Maximum gap near the Fermi level, change in volume per atom and distance to the site's neighbours of tin-doped crystals

Each row of the table is one of 13 tin-doped crystals, and the columns give the maximum gap near the Fermi level, change in volume per atom and distance to the site's neighbours. These values were obtained by calculation with PBE in VASP.

| crystal | crystal structure | defect | max. gap near the Fermi level (eV) | change in volume (%) | mean distance to neighbours (Å) |
|---|---|---|---|---|---|
| Al4InSb5 | R3m | Sn-doped, cell of 30 atoms | 0.6 | −0.063 | 2.71 |
| SiO2 | P4_2/mnm | Sn-doped, cell of 48 atoms | 4.4 | 3.356 | 2.00 |
| GaP | wurtzite | Sn-doped, +0.75% biaxial strain in the (0001) plane, cell of 36 atoms | 1.0 | 0.110 | 2.55 |
| AlGa3In4N8 | Pm | Sn-doped, cell of 32 atoms | 0.3 | 2.584 | 2.12 |
| PbS | rock salt | Sn-doped, cell of 32 atoms | 0.3 | −0.437 | 2.96 |
| ScGaO3 | R3c | Sn-doped, cell of 40 atoms | 2.8 | 3.371 | 2.22 |
| ZnIn2Te4 | I-4 | Sn-doped, −1.6% biaxial strain in the (001) plane, cell of 35 atoms | 0.5 | 0.343 | 2.92 |
| ZnAlInO4 | R3m | Sn-doped, cell of 28 atoms | 1.2 | 4.847 | 2.08 |
| Al2Ga2InAs5 | Imm2 | Sn-doped, cell of 30 atoms | 0.3 | 2.589 | 2.69 |
| ScAlGa2N4 | P3m1 | Sn-doped, cell of 32 atoms | 1.8 | 3.140 | 2.12 |
| Ga2AsP | P3m1 | Sn-doped, cell of 36 atoms | 0.5 | 2.119 | 2.58 |
| SiC | zinc blende | Sn-doped, cell of 32 atoms | 1.4 | 2.955 | 2.11 |
| Li4Zn4AsP3 | P-43m | Sn-doped, cell of 48 atoms | 0.7 | 1.416 | 2.63 |

Sort the rows by maximum gap near the Fermi level and the distance to the site's neighbours mostly drops as you go, so a larger maximum gap near the Fermi level usually means a smaller distance to the site's neighbours. Not every pair follows this rule. Sn-doped Li4Zn4AsP3 has a larger maximum gap near the Fermi level than Sn-doped AlGa3In4N8 (0.7 eV against 0.3 eV), yet its distance to the site's neighbours is larger: 2.63 Å against 2.12 Å. Splitting the table helps here. Crystals that contain oxygen, 3 in all, average 2.8 eV in maximum gap near the Fermi level, and the rest average 0.7 eV.